All values in this table were calculated with r2SCAN, using VASP 6.6.1. It covers the density and effective electron mass of 12 crystals of space group P3m1.

| crystal | density (g/cm³) | electron mass (mₑ) |
|---|---|---|
| BePbS2 | 5.094 | 0.54 |
| ZnSiN2 | 4.814 | 0.26 |
| TiSi2SnO8 | 2.270 | 1.11 |
| Zn2CdHgSe2S2 | 5.708 | 0.11 |
| ZnPb2Te2Se | 7.200 | 0.20 |
| ZnCd5Se3S3 | 5.086 | 0.13 |
| Cd2Hg2SeS3 | 6.238 | 0.05 |
| Si7SnC8 | 3.882 | 0.39 |
| Mg3ZnO4 | 3.551 | 0.34 |
| CaZnHgS3 | 4.393 | 0.16 |
| Zn5Cd3S8 | 4.411 | 0.21 |
| Al5BN6 | 3.278 | 0.36 |

TiSi2SnO8 came out with the largest effective electron mass, 1.11 mₑ. At the other end, Cd2Hg2SeS3 gave 0.05 mₑ. As a rule, where the effective electron mass was larger, the density was lower. BePbS2 and CaZnHgS3 went against this trend. BePbS2 had the larger effective electron mass of the two (0.54 mₑ against 0.16 mₑ), yet its density was higher: 5.094 g/cm³ against 4.393 g/cm³. The 3 crystals that contain silicon had a mean effective electron mass of 0.59 mₑ, the others one of 0.23 mₑ.